This page collects electron affinity, minimum direct gap and ionisation energy for 6 films that contain oxygen. All values come from PBE0@PBE calculations in GPAW. A relaxation with PBEsol provides the crystal structures for these calculations.

```
crystal	crystal structure	film	electron affinity (eV)	minimum direct gap (eV)	ionisation energy (eV)
LiInO2(11-20)	R-3m	6.4 Å	3.4	3.884	7.2
ZrO2(010)	Pnma	3.4 Å	1.7	7.192	8.8
Li2TaNbO6(11-20)	R-3	5.2 Å	2.4	6.056	8.5
In2O3(0001)	R-3c	7.3 Å	4.6	3.728	8.3
SiGeO4(010)	Pc	14.1 Å	4.1	5.675	9.8
ZrHfO4(010)	Pmmn	7.1 Å	1.2	6.213	7.4
```

In most cases, a larger minimum direct gap goes together with a smaller electron affinity. Compare ZrO2(010) with ZrHfO4(010): ZrO2(010) has the larger minimum direct gap, 7.192 eV against 6.213 eV, while its electron affinity of 1.7 eV is larger than the 1.2 eV of ZrHfO4(010). ZrO2(010) shows the largest minimum direct gap in the table, at 7.192 eV, while In2O3(0001) has the smallest, at 3.728 eV.